Band gap and lattice parameter b for crystals of space group Pm that contain phosphorus

Each row holds one of 14 crystals of space group Pm that contain phosphorus. The columns give the band gap and lattice parameter b, calculated with PBEsol in SIESTA 5.4.2.

```
crystal,band gap (eV),b (Å)
Al3Ga4InP8,1.42,3.91
GaInP2,0.85,4.02
AlGaIn5BP8,0.48,3.97
AlGaIn2P4,1.15,4.00
Al5InP4N2,0.43,3.69
In5BSbAs4P,0.00,4.16
SiGe5P8,0.00,3.76
AlGa4In3P8,1.14,3.98
Al2B2P3N,0.00,3.32
Ga2In2AsP3,0.24,4.06
Si5GeP8,0.00,3.61
In3P2N,0.00,3.97
GaAlP2,1.47,3.88
In6SbAsP4,0.00,4.28
```

AlGaIn2P4 and In3P2N agree closely in lattice parameter b, with 4.00 Å and 3.97 Å. They differ clearly in band gap, with 1.15 eV and 0.00 eV. The band gap varies without a clear pattern when the crystals are compared by lattice parameter b. Among the crystals, 7 contain gallium. Their mean band gap is 0.96 eV, against 0.06 eV for the rest.